For 7 crystals that contain silicon, we calculated the formation energy and effective electron mass with PBE, using Quantum ESPRESSO 7.5. The results are collected in the table.

```
crystal            formation energy (eV/atom)  electron mass (mₑ)
Sc2Ga2SiO8 (C2/m)                     −2.6286                0.47
MgSiO3 (R32)                          −2.5750                0.38
Li4SiO4 (Cmcm)                        −2.3586                0.62
Na2MgSi2O6 (R-3)                      −2.3140                0.43
SiCO4 (F222)                          −1.6833                0.60
Ti5SiN8 (I-4)                         −1.1857                1.29
Si3N4 (P31c)                          −1.0955                0.72
```

The effective electron mass ranges from 0.38 mₑ for MgSiO3 to 1.29 mₑ for Ti5SiN8. If you compare the effective electron mass and the formation energy column, you will see that a larger effective electron mass mostly goes with a higher formation energy. One exception is Sc2Ga2SiO8, whose effective electron mass of 0.47 mₑ is larger than the 0.38 mₑ of MgSiO3, whilst its formation energy, −2.6286 eV/atom, is lower than −2.5750 eV/atom.